## Defect formation energy, maximum shift of a host atom and outward shift of the neighbours of point defects in crystals that contain sulfur

The following table gives calculated defect formation energy, maximum shift of a host atom and outward shift of the neighbours for 7 point defects in crystals that contain sulfur. The calculations used PET-OMat-S and were carried out in UPET 0.3.1.

```
crystal,crystal structure,defect,defect formation energy (eV),max. shift of a host atom (Å),mean outward shift of neighbours (Å)
Ta5AuS,F-43m,"S vacancy, cell of 27 atoms",2.4,0.3,-0.17
Cd3Hg3Se5S,P3m1,"S-on-Se antisite (site 1 of 5), cell of 36 atoms",0.1,0.1,-0.09
FeRuS4,P2/m,"Fe vacancy, +1.5% biaxial strain in the (010) plane, cell of 23 atoms",2.1,0.1,0.05
Mg3Zn3SeS5,P3m1,"Se-on-S antisite (site 5 of 5), cell of 36 atoms",0.2,0.1,0.09
Li2GePbS4,I-42m,"Pb vacancy, cell of 31 atoms",3.5,0.2,0.10
Zr2CS,P6_3/mmc,"Zr vacancy, cell of 31 atoms",4.2,0.1,0.11
Co2NiS4,spinel,"Ni-on-S antisite, cell of 28 atoms",2.6,0.2,0.11
```

Sorting by defect formation energy and by outward shift of the neighbours gives broadly similar orders, since crystals with a higher defect formation energy tend to have a larger outward shift of the neighbours. A counterexample: the S vacancy in Ta5AuS (defect formation energy 2.4 eV, outward shift of the neighbours -0.17 Å) and the Se-on-S antisite in Mg3Zn3SeS5 (defect formation energy 0.2 eV, outward shift of the neighbours 0.09 Å). The defect formation energy of the S vacancy in Ta5AuS is higher, yet its outward shift of the neighbours is smaller.

We consider neutral defects only, and the energies assume atoms are exchanged with the pure elements.